Computed density of states near the Fermi level and work function of films with (111) faces

This table holds 9 films with (111) faces. Its columns give the density of states near the Fermi level and work function. All values came from PBE calculations in GPAW 26.7.0. We did not relax the structures here. That had been done earlier with PBEsol.

| crystal | crystal structure | film | DOS within 0.2 eV of the Fermi level (states/eV per atom) | work function (eV) |
|---|---|---|---|---|
| Au(111) | bcc | 17.8 Å | 0.256 | 4.6 |
| Cu3Au(111) | Cu3Au type | 10.7 Å | 0.377 | 4.5 |
| CoSi2(111) | fluorite | 15.3 Å | 0.467 | 5.1 |
| TiPt3(111) | – | 9 Å, Pt at the surface | 0.498 | 5.2 |
| Co(111) | fcc | 8.0 Å | 0.785 | 3.8 |
| Cu2Ru3(111) | – | 11 Å, Cu at the surface | 0.912 | 4.5 |
| Mo(111) | bcc | 6.3 Å | 1.067 | 3.9 |
| Fe(111) | bcc | 11.3 Å | 1.160 | 4.0 |
| Pd(111) | fcc | 4.5 Å | 2.340 | 5.2 |

Work function and density of states near the Fermi level showed no clear relation in this table. Of all the crystals, Pd(111) reached the highest density of states near the Fermi level: 2.340 states/eV per atom. Au(111) had the lowest density of states near the Fermi level: 0.256 states/eV per atom.